The table lists 17 crystals of space group Fm-3m together with their elastic constant C12, band gap and elastic constant C44. All values were calculated with PBEsol in VASP 6.6.1.

```
crystal     C12 (GPa)  band gap (eV)  C44 (GPa)
Rh7W            219.4            0.0      216.1
GaFe3           188.5            0.0      150.7
Au3Sn           128.1            0.0       23.8
Ba2ZnWO6        116.1            2.9       83.7
Sr2TiGeO6       115.1            2.8      129.3
Ca2NbAlO6       107.8            3.0      102.4
BaCaTi2O6       107.8            1.8      115.3
SrMgTi2O6       106.7            1.9       96.3
Ca2AlSbO6       103.9            2.7      105.2
BaSrNb2O6       100.7            0.0       71.6
Mg2RuH6          44.1            3.0       56.9
Ca2RuH6          27.0            2.4       39.7
Sr2RuH6          25.2            2.1       29.1
Sr2FeH6          24.9            1.2       30.0
Li3In            22.2            0.0       28.6
Li3Mg            18.2            0.0       15.7
Cs2AlInCl6       11.1            2.7        5.2
```

Most crystals with a higher elastic constant C12 also have a higher elastic constant C44. This is a tendency, not a strict rule. Not every pair fits. Compare Au3Sn (elastic constant C12 128.1 GPa, elastic constant C44 23.8 GPa) with Ca2AlSbO6 (elastic constant C12 103.9 GPa, elastic constant C44 105.2 GPa). The elastic constant C12 is higher for Au3Sn, and yet the elastic constant C44 is lower. For the elastic constant C44, the two ends of the range are Rh7W and Cs2AlInCl6. Rh7W sits at the top with 216.1 GPa, and Cs2AlInCl6 sits at the bottom with 5.2 GPa.